We collect here the mean nearest-neighbour distance, surface energy and density of states near the Fermi level of 6 films that contain tungsten. Each value was computed with rev-vdW-DF2 using CP2K 2026.2.

\begin{tabular}{lrrrrr}
\hline
crystal & crystal structure & film & mean nearest-neighbour distance (Å) & surface energy (J/m²) & DOS within 0.2 eV of the Fermi level (states/eV per atom) \\
\hline
WMo2(001) & Fmmm & 13.4 Å & 2.69 & 3.1 & 0.792 \\
WSiGe(110) & I4mm & 9.2 Å & 2.56 & 2.2 & 0.617 \\
WMo(010) & Cmmm & 6.7 Å & 2.68 & 3.4 & 0.917 \\
WSi2(001) & I4/mmm & 3.9 Å & 2.55 & 2.6 & 1.049 \\
WP2(100) & C2/m & 11.2 Å & 2.42 & 1.8 & 0.488 \\
NbW2(10-10) & CdI2 type & 15.6 Å & 2.69 & 3.7 & 0.692 \\
\hline
\end{tabular}

Across the table, the surface energy is highest for NbW2(10-10) and lowest for WP2(100). The two values are 3.7 J/m² and 1.8 J/m². In most cases, a larger mean nearest-neighbour distance goes with a higher surface energy. A counterexample is found in WMo2(001) and WMo(010). With 2.69 Å against 2.68 Å, WMo2(001) has the larger mean nearest-neighbour distance. With 3.1 J/m² against 3.4 J/m², its surface energy is still lower than that of WMo(010).